### On the maximum gap near the Fermi level, change in volume per atom and distance to the site's neighbours of point defects in crystals that contain oxygen

The following table lists 10 point defects in crystals that contain oxygen together with their maximum gap near the Fermi level, change in volume per atom and distance to the site's neighbours, values that were obtained from PBEsol+D3 calculations carried out in SIESTA.

```
crystal    crystal structure                                                             defect  max. gap near the Fermi level (eV)  change in volume (%)  mean distance to neighbours (Å)
ZnO                 wurtzite                                                              25% N                               0.405                −0.691                           1.9450
Bi2SeO2               I4/mmm                                                             10% Ga                               0.521                −1.259                           1.9287
Ba2PbO4               I4/mmm                                                           12.5% Cl                               0.538                15.939                           2.6793
AlInCdO4                Imma                                         Sb-doped, cell of 28 atoms                               0.932                 1.230                           2.2102
SrCaAu4O8                I-4                                                           12.5% Cl                               1.019                 7.136                           2.3647
Si2GeSnO8               Cmm2                                                            12.5% H                               1.047                 4.258                           2.0396
MgZn4O5                I-4m2                                                           12.5% Al                               1.171                 0.040                           1.8083
MgZnO2                Pmn2_1                    12.5% Al, +2% biaxial strain in the (001) plane                               1.801                 0.562                           1.8197
LiO                 P6_3/mmc                                          K-doped, cell of 32 atoms                               1.863                10.427                           2.2771
SiO2                   I-42d  Al-doped, +1% biaxial strain in the (001) plane, cell of 24 atoms                               6.300                 3.542                           1.7545
```

Of all the crystals listed, Ba2PbO4 with 12.5% Cl shows the largest change in volume per atom (15.939 %), while the smallest change in volume per atom belongs to Bi2SeO2 with 10% Ga (−1.259 %). The change in volume per atom and the distance to the site's neighbours broadly move together in this set, so that crystals with a larger change in volume per atom mostly show a larger distance to the site's neighbours as well. An exception can be seen in Al-doped SiO2 compared with ZnO with 25% N, since Al-doped SiO2 has a larger change in volume per atom (3.542 % as opposed to −0.691 %) but a smaller distance to the site's neighbours (1.7545 Å as opposed to 1.9450 Å). The comparison of MgZn4O5 with 12.5% Al with Bi2SeO2 with 10% Ga gives a further exception. Here the larger change in volume per atom belongs to MgZn4O5 with 12.5% Al (0.040 %, against −1.259 % for Bi2SeO2 with 10% Ga), while the distance to the site's neighbours of MgZn4O5 with 12.5% Al, at 1.8083 Å, is smaller than the 1.9287 Å found for Bi2SeO2 with 10% Ga. The mean change in volume per atom is −0.030 % among the 3 crystals that contain zinc and 5.896 % among those that do not.